Computed mean nearest-neighbour distance and band gap for crystals that contain calcium

With rev-vdW-DF2 in VASP 6.6.1, the mean nearest-neighbour distance and band gap were calculated for 15 crystals that contain calcium. The table collects the results.

```
crystal,structure,mean nearest-neighbour distance (Å),band gap (eV)
CaGe2,I4/mmm,2.5802,0.000
Ca3SiS,P3m1,2.8835,0.755
Ba2CaOsO6,Fm-3m,2.1732,0.000
CaZnSn2S4,P4mm,2.6207,0.000
Ca3Cu2Cl2O4,I4/mmm,2.2404,0.000
CaSnCl4,P4/nmm,2.7497,2.812
CaSnI2F2,P4mm,2.7039,2.052
Ca2MgS3,Immm,2.7077,2.546
Ca2SO,P-4m2,2.6406,2.345
Ca3As4P2Cl4,P3m1,2.5003,0.000
Ca2SiO4,I4/mmm,1.9431,4.348
Ca2MgO3,Immm,2.2490,4.148
Ca3SnCl8,P3m1,2.7771,2.543
CaCu2Si2,I4/mmm,2.5217,0.000
CaZnBr4,P2/m,2.7078,2.751
```

For CaZnSn2S4 the mean nearest-neighbour distance is 2.6207 Å, for Ca2SO it is 2.6406 Å, almost the same. The band gap differs clearly, with 0.000 eV for CaZnSn2S4 and 2.345 eV for Ca2SO. Knowing the mean nearest-neighbour distance of a crystal here says little about its band gap.